Values of band gap and effective hole mass in a set of crystals of space group Cm that contain phosphorus

For 6 crystals of space group Cm that contain phosphorus, the band gap and effective hole mass were calculated with r2SCAN+D3(BJ) using GPAW, and the results are collected below. Lattice parameters and atomic positions were fixed at the values from a PBEsol relaxation. The mean atomic mass is not a calculated result but follows from the chemical formula.

| crystal | band gap (eV) | mean atomic mass (u) | hole mass (mₑ) |
|---|---|---|---|
| GaAlP2 | 1.9 | 40 | 0.29 |
| Al3Ga3AsP5 | 1.8 | 43 | 0.28 |
| Al3Ga3As2P4 | 1.7 | 47 | 0.26 |
| Al3Ga3As4P2 | 1.7 | 54 | 0.23 |
| AlGa7As5P3 | 1.5 | 61 | 0.19 |
| Ga6SbAs3P2 | 0.7 | 69 | 0.16 |

GaAlP2 has the largest effective hole mass (0.29 mₑ) and Ga6SbAs3P2 the smallest effective hole mass (0.16 mₑ). The ranking by effective hole mass is the exact reverse of the ranking by mean atomic mass, without exception.